### Table of films that contain silicon with their computed surface energy and work function

Each row is one of 11 films that contain silicon, and the columns give the surface energy and work function. The numbers are calculated, using PBE as implemented in CP2K 2026.2.

| crystal | crystal structure | film | surface energy (J/m²) | work function (eV) |
|---|---|---|---|---|
| Si3Ge2C(100) | I-4m2 | 5.5 Å | 1.0 | 4.81 |
| CoNiSiGe(110) | Pmm2 | 9.0 Å | 1.0 | 4.77 |
| NiPdSiGe(010) | P2_1/m | 3.4 Å | 1.1 | 4.62 |
| Co2NiSi6(100) | Immm | 3.8 Å | 1.5 | 4.68 |
| NiPdSi2(010) | P2_1/m | 10.2 Å | 1.6 | 4.65 |
| CdCo2Si(110) | P4/mmm | 3.9 Å | 1.7 | 4.50 |
| CoPdSi2(010) | P2_1/m | 9.9 Å | 1.7 | 4.56 |
| W3Si4Ge2(010) | Fmm2 | 13.9 Å | 1.9 | 4.36 |
| ZrHfSi4(010) | Amm2 | 7.4 Å | 2.0 | 4.66 |
| HfPtSi(001) | Pnma | 3.8 Å | 2.2 | 3.68 |
| WMo3Si8(010) | Immm | 3.9 Å | 2.4 | 4.50 |

The work function is largest for Si3Ge2C(100) (4.81 eV) and smallest for HfPtSi(001) (3.68 eV). If you sort by surface energy, the work function tends to drop as you go along. It is a tendency, not a strict rule. Not every pair fits. For ZrHfSi4(010) the surface energy is 2.0 J/m² and for CdCo2Si(110) it is 1.7 J/m², so ZrHfSi4(010) is ahead there. Its work function, however, is larger: 4.66 eV for ZrHfSi4(010), 4.50 eV for CdCo2Si(110).